# The maximum atomic spin moment and maximum gap near the Fermi level of point defects in crystals that contain gallium, as calculated

The following table holds calculated values of the maximum atomic spin moment and maximum gap near the Fermi level for 12 point defects in crystals that contain gallium. The calculations were done with PBE in CP2K. The calculations were done on structures that had previously been relaxed with PBEsol.

| crystal | crystal structure | defect | max. spin moment of an atom (μB) | max. gap near the Fermi level (eV) |
|---|---|---|---|---|
| Sc2GaIn2N5 | R3m | N interstitial, cell of 31 atoms | 0.31 | 0.777 |
| Al3GaO6 | R3 | Al vacancy (site 1 of 3), cell of 39 atoms | 0.46 | 4.357 |
| GaAlP2 | R3m | P vacancy (next to 1 Al and 3 Ga), cell of 27 atoms | 0.19 | 1.209 |
| Ga3PO7 | R3m | N-doped, cell of 33 atoms | 0.55 | 2.856 |
| Ga2InN3 | I-4m2 | In vacancy, cell of 29 atoms | 0.67 | 0.229 |
| AlGa2InO6 | R3 | Ti-doped, cell of 40 atoms | 0.87 | 2.936 |
| Sc2AlGaN4 | I-4 | Ga vacancy, cell of 31 atoms | 0.27 | 2.126 |
| GaBSbAs | R3m | Sb vacancy, cell of 27 atoms | 0.31 | 0.485 |
| AlGaIn2O6 | P-6m2 | Cd-doped, cell of 30 atoms | 0.11 | 1.726 |
| YAl2GaN4 | P-42m | Y vacancy, cell of 31 atoms | 0.72 | 1.058 |
| Al3GaAs2P2 | Cm | Ti-doped, cell of 32 atoms | 1.03 | 0.913 |
| GaS | – | Ga vacancy, sheet, cell of 35 atoms | 0.29 | 2.028 |

Within this table, the maximum gap near the Fermi level gives no clear indication of the maximum atomic spin moment. The largest maximum atomic spin moment in the table is found for Ti-doped Al3GaAs2P2 (1.03 μB), and the smallest for Cd-doped AlGaIn2O6 (0.11 μB).